# Results for crystals that contain silicon: band gap and density

This section reports calculated values of the band gap and density for 6 crystals that contain silicon. All calculations were carried out in the unnamed plane-wave code at the r2SCAN level.

| crystal | structure | band gap (eV) | density (g/cm³) |
|---|---|---|---|
| WSi2 | Pnnm | 0.0 | 6.86 |
| TiSi3 | Cmmm | 0.0 | 3.90 |
| Ag2HgSiSe4 | I-4 | 0.8 | 6.09 |
| Mg2Si | antifluorite | 0.4 | 2.00 |
| SiC | Pmma | 0.0 | 3.12 |
| ZnSiP2 | chalcopyrite | 1.6 | 3.41 |

The band gap and the density do not appear to be related in any systematic way for these crystals.